Surface energy and mean nearest-neighbour distance for films with (101) faces

For 9 films with (101) faces I ran SevenNet-l3i5 calculations in SevenNet. The table shows the resulting surface energy and mean nearest-neighbour distance.

```
crystal,crystal structure,film,surface energy (J/m²),mean nearest-neighbour distance (Å)
Na4SeS(101),P4/mmm,11.5 Å,0.191,2.879
NaBi(101),P4/mmm,16.9 Å,0.215,3.286
Bi2TeO2(101),I4/mmm,11.3 Å,0.311,2.456
RhPb2(101),I4/mcm,11.2 Å,0.479,2.801
PtS(101),P4_2/mmc,15.1 Å,0.649,2.312
MgTaNbO6(101),P-42_1m,8.4 Å,0.976,1.922
TiO2(101),P4_2/mnm,7.4 Å,1.024,1.857
CoNiSi4(101),P4/mmm,6.2 Å,1.304,2.294
Ti2Co(101),I4/mmm,11.3 Å,2.065,2.514
```

Of all the entries, NaBi(101) comes out with the largest mean nearest-neighbour distance (3.286 Å), while the smallest mean nearest-neighbour distance belongs to TiO2(101) (1.857 Å). The mean nearest-neighbour distance and the surface energy run against each other fairly well: a larger mean nearest-neighbour distance mostly means a lower surface energy, with some exceptions. It doesn't hold for every pair. For Ti2Co(101) I get a mean nearest-neighbour distance of 2.514 Å and a surface energy of 2.065 J/m², for MgTaNbO6(101) a mean nearest-neighbour distance of 1.922 Å and a surface energy of 0.976 J/m², so Ti2Co(101) has the larger mean nearest-neighbour distance but its surface energy is higher.